Table of mean nearest-neighbour distance and band gap for films with (110) faces that contain oxygen

For 11 films with (110) faces that contain oxygen, we worked out the mean nearest-neighbour distance and band gap. The method was PBEsol, and the program was Quantum ESPRESSO. The table shows the values.

```
crystal      crystal structure    film  mean nearest-neighbour distance (Å)  band gap (eV)
ZrTiO4(110)               C2/m   3.6 Å                                 1.88          3.697
Al2O3(110)                C2/m  11.3 Å                                 1.76          2.737
SrO(110)             rock salt   3.6 Å                                 2.28          1.913
TaRhO4(110)             I4_1md   9.5 Å                                 1.92          0.397
TiO2(110)               rutile   6.5 Å                                 1.85          2.383
TaCrO4(110)             I4_1md   9.3 Å                                 1.90          0.755
NaAgO(110)        half-Heusler   7.9 Å                                 2.20          0.000
HfTiO4(110)               C2/m   7.2 Å                                 1.88          3.526
PbO2(110)               rutile  14.1 Å                                 2.14          0.000
MgO(110)             rock salt   6.0 Å                                 2.00          2.014
ZnCdO2(110)             P4/mmm   6.8 Å                                 2.16          0.000
```

The mean nearest-neighbour distance is largest for SrO(110), at 2.28 Å. It is smallest for Al2O3(110), at 1.76 Å. The band gap and the mean nearest-neighbour distance tend to move in opposite directions. A crystal with a larger band gap usually has a smaller mean nearest-neighbour distance. The trend does not hold for SrO(110) and PbO2(110). SrO(110) has a band gap of 1.913 eV and PbO2(110) one of 0.000 eV. Still, the mean nearest-neighbour distance of SrO(110) is larger: 2.28 Å against 2.14 Å.